Calculations with r2SCAN in the unnamed plane-wave code have given us the Poisson's ratio, product of resistivity and mean free path, Drude plasma energy and Young's modulus of 18 crystals of two elements, which are set out in the table below.

| crystal | structure | Poisson's ratio | resistivity × mean free path (×10⁻¹⁶ Ω m²) | Drude plasma energy (eV) | Young's modulus (GPa) |
|---|---|---|---|---|---|
| TaNb | P4/mmm | 0.4029 | 4.7 | 8.0 | 110 |
| NbIr | P4/mmm | 0.3228 | 6.0 | 7.9 | 292 |
| NbMo | Cmme | 0.3438 | 7.0 | 7.5 | 205 |
| BePd | CsCl type | 0.3359 | 7.8 | 7.3 | 184 |
| Co2P | antifluorite | 0.2861 | 8.1 | 6.0 | 313 |
| LiCu2 | P6/mmm | 0.3767 | 8.3 | 7.9 | 64 |
| Nb2W3 | I4/mmm | 0.3211 | 8.7 | 7.1 | 274 |
| Pd3Mo | I4/mmm | 0.3191 | 9.9 | 4.8 | 251 |
| SnSb | rock salt | 0.2710 | 9.9 | 8.7 | 79 |
| TaW2 | I4/mmm | 0.3047 | 10.2 | 6.6 | 325 |
| CaCd | CsCl type | 0.2470 | 10.6 | 6.5 | 53 |
| VSi2 | I4/mmm | 0.2002 | 11.4 | 5.0 | 334 |
| SrAl2 | cubic Laves | 0.1856 | 13.4 | 5.3 | 97 |
| TiAl3 | I4/mmm | 0.1721 | 14.5 | 4.4 | 227 |
| LaAl2 | cubic Laves | 0.2168 | 16.4 | 3.8 | 120 |
| LiHf2 | I4/mmm | 0.2442 | 17.7 | 3.6 | 74 |
| Ag2F | CdI2 type | 0.3956 | 23.5 | 4.8 | 60 |
| VN | WC type | 0.1893 | 65.9 | 1.6 | 665 |

The highest Young's modulus in the table belongs to VN (665 GPa), and the lowest to CaCd (53 GPa). Knowing the Young's modulus of a crystal in this table tells us little about its Poisson's ratio.